Using PBEsol in the unnamed code, we computed the elastic constant C44, Young's modulus and density of 14 crystals that contain germanium. The table summarizes these results.

| crystal | C44 (GPa) | Young's modulus (GPa) | density (g/cm³) |
|---|---|---|---|
| TiMnRhGe (F-43m) | 105.54 | 280.56 | 9.0 |
| Zn2GeSnAs4 (I-4) | 46.29 | 89.61 | 5.5 |
| NiPtGe (P4/nmm) | 22.96 | 117.36 | 13.5 |
| GeSb2O6 (R3) | 34.19 | 87.58 | 5.6 |
| Li4MgHg2Ge (R3m) | 20.17 | 53.78 | 6.4 |
| TiPtGe (half-Heusler) | 85.49 | 171.15 | 10.1 |
| Ca3GeN (Pm-3m) | 44.20 | 99.52 | 3.2 |
| GeSn4Te5 (I4) | 12.00 | 67.92 | 6.5 |
| Ge3Pb2C (P3m1) | 20.58 | 65.02 | 7.4 |
| Ir3Ge (I4/mcm) | 112.54 | 329.73 | 19.1 |
| Fe6Ge2C (P-62m) | 133.59 | 214.07 | 8.5 |
| Si7GeC8 (P3m1) | 152.83 | 424.48 | 3.6 |
| WGe2 (P6_222) | 101.03 | 267.99 | 12.2 |
| Si3Ge6SnPb2 (P31m) | 27.85 | 79.11 | 5.7 |

Crystals with a higher Young's modulus tend to have a higher elastic constant C44. The trend is not strict. TiMnRhGe and Fe6Ge2C run against this trend. TiMnRhGe has the higher Young's modulus (280.56 GPa against 214.07 GPa). Yet its elastic constant C44 is lower (105.54 GPa against 133.59 GPa).